Calculated outward shift of the neighbours and gap between filled and empty levels for 10 point defects in crystals that contain tellurium are given in the table. The calculations used r2SCAN+D3(BJ)-ATM as implemented in the unnamed plane-wave code.

| crystal | crystal structure | defect | mean outward shift of neighbours (Å) | gap between filled and empty levels (eV) |
|---|---|---|---|---|
| Ga2Ag2Te3S | C2 | Ga vacancy, cell of 31 atoms | -0.187 | 0.00 |
| W2Mo2TeSe7 | P3m1 | W vacancy (site 2 of 2), cell of 35 atoms | 0.026 | 0.00 |
| YBiTeO2 | I4mm | Bi vacancy, cell of 24 atoms | 0.224 | 0.00 |
| CaTe | rock salt | Ca vacancy, cell of 31 atoms | 0.024 | 0.00 |
| CdHg2Te2Se | P3m1 | Cd vacancy, cell of 23 atoms | -0.143 | 0.00 |
| W2Mo2TeS7 | P3m1 | Mo-on-W antisite (next to 6 S), cell of 36 atoms | 0.004 | 0.05 |
| Zn3TeO6 | R3 | Zn vacancy (site 1 of 3), cell of 39 atoms | 0.123 | 0.08 |
| MgTe | rock salt | Te vacancy, cell of 53 atoms | 0.092 | 0.29 |
| Mo4TeSe4S3 | Cm | Se-on-S antisite (site 3 of 3), cell of 24 atoms | 0.020 | 0.86 |
| Mg2Zn4Te5Se | P3m1 | Te vacancy (site 4 of 5), cell of 35 atoms | -0.127 | 1.41 |

The gap between filled and empty levels and the outward shift of the neighbours vary largely independently of each other in these data. For the 4 crystals that contain selenium, the gap between filled and empty levels averages 0.57 eV. The remaining crystals average 0.07 eV.